**Computed band gaps for crystals of space group R-3m**

The 10 crystals of space group R-3m in the table below were treated with PBE0@PBE in GPAW 26.7.0, and their calculated band gaps are listed. The structures were not relaxed in this step but had already been optimised with PBEsol. The column for mean atomic mass requires no calculation, since it is fixed by the formula of each crystal.

\begin{tabular}{lrr}
\hline
crystal & band gap (eV) & mean atomic mass (u) \\
\hline
MgZrN2 & 2.82 & 35.89 \\
MgZnO2 & 5.18 & 30.42 \\
ZrHfO4 & 6.23 & 55.62 \\
K2Sn2O3 & 2.35 & 51.94 \\
CsLuF4 & 9.90 & 63.98 \\
NaYS2 & 4.02 & 44.00 \\
RbLuF4 & 10.09 & 56.07 \\
LuAgS2 & 3.82 & 86.74 \\
Sr2SO & 4.25 & 55.82 \\
KLuF4 & 10.35 & 48.34 \\
\hline
\end{tabular}

The largest band gap in the table is that of KLuF4 (10.35 eV), and the smallest is that of K2Sn2O3 (2.35 eV). The mean atomic mass gives no useful indication of the band gap for the crystals listed here.